Films that contain tin, with computed surface energy and mean nearest-neighbour distance

Listed below are the surface energy and mean nearest-neighbour distance of 11 films that contain tin. None of the values is taken from experiment: each was calculated with PET-OMat-S, with UPET used for the runs.

| crystal | crystal structure | film | surface energy (J/m²) | mean nearest-neighbour distance (Å) |
|---|---|---|---|---|
| ZnSnN2(11-20) | P3m1 | 6.8 Å | 1.147 | 2.0044 |
| Si2Ge2SnC(010) | Imm2 | 7.7 Å | 0.944 | 2.2468 |
| MgSnAs2(110) | I-42d | 4.3 Å | 0.463 | 2.5640 |
| VSn2(010) | Fddd | 4.7 Å | 0.874 | 2.5989 |
| GeSn(010) | Fmmm | 5.5 Å | 0.376 | 2.6953 |
| PtSn(10-10) | NiAs type | 3.6 Å | 0.825 | 2.6962 |
| CuAgSn(001) | I4/mmm | 18.9 Å | 0.464 | 2.7423 |
| PbSnS2(110) | P4/mmm | 8.7 Å | 0.217 | 2.8585 |
| AgSn2(111) | fluorite | 7.9 Å | 0.343 | 2.8957 |
| SnTe(001) | rock salt | 6.3 Å | 0.085 | 2.9380 |
| InSn(010) | C2/m | 8.5 Å | 0.280 | 3.1485 |

If the crystals are compared pairwise, the one with the larger mean nearest-neighbour distance mostly has the lower surface energy. If PtSn(10-10) is compared with MgSnAs2(110), the tendency is seen to be reversed. The mean nearest-neighbour distance of PtSn(10-10) (2.6962 Å) is larger than that of MgSnAs2(110) (2.5640 Å), whereas its surface energy (0.825 J/m²) is higher than that of MgSnAs2(110) (0.463 J/m²). The crystals GeSn(010) and PtSn(10-10) have nearly the same mean nearest-neighbour distance (2.6953 Å and 2.6962 Å), yet their values of surface energy differ clearly: 0.376 J/m² against 0.825 J/m².